Density of states near the Fermi level, bulk modulus and Fermi velocity across a set of crystals that contain tungsten

In this section we turn to 6 crystals that contain tungsten, whose density of states near the Fermi level, bulk modulus and Fermi velocity were calculated with RPBE using SIESTA 5.4.2 and are set out in the table below.

| crystal | DOS within 0.2 eV of the Fermi level (states/eV per atom) | bulk modulus (GPa) | mean Fermi velocity (×10⁵ m/s) |
|---|---|---|---|
| TaWMo2 (P2/m) | 0.419 | 252.56 | 7.24 |
| RhW (P4/mmm) | 0.497 | 286.85 | 7.20 |
| WS3 (ReO3 type) | 0.681 | 91.75 | 4.93 |
| ZrW (Cmmm) | 1.268 | 168.55 | 4.92 |
| ZrW2Mo (P2/m) | 0.816 | 215.06 | 4.76 |
| WC (zinc blende) | 0.532 | 263.92 | 4.37 |

A tendency can be seen between the two properties, in that a higher density of states near the Fermi level usually comes with a lower bulk modulus. A departure from this tendency is seen for RhW and TaWMo2. Of the two, RhW has the higher density of states near the Fermi level, 0.497 states/eV per atom compared with 0.419 states/eV per atom, whereas its bulk modulus, 286.85 GPa, is higher than the 252.56 GPa of TaWMo2. Among these crystals the bulk modulus is highest for RhW, at 286.85 GPa, and lowest for WS3, at 91.75 GPa.